Here we have 12 crystals with the fcc structure, and for each one the lattice parameter a and density were calculated with LDA, using VASP.

```
crystal  a (Å)  density (g/cm³)
Na        5.13              1.1
Bi        4.91             11.7
Lu        4.68             11.3
In        4.62              7.7
Mg        4.42              1.9
Zr        4.42              7.0
Hf        4.35             14.2
As        4.18              6.8
Nb        4.14              8.7
Re        3.86             21.4
F         3.22              3.8
O         3.07              3.7
```

Of all the crystals here, the density is highest for Re (21.4 g/cm³) and lowest for Na (1.1 g/cm³). If you try to line up the lattice parameters a against the densities, no clear pattern comes out for these crystals. With lattice parameters a of 4.42 Å and 4.35 Å, Mg and Hf are practically level, while their densities, 1.9 g/cm³ and 14.2 g/cm³, differ clearly.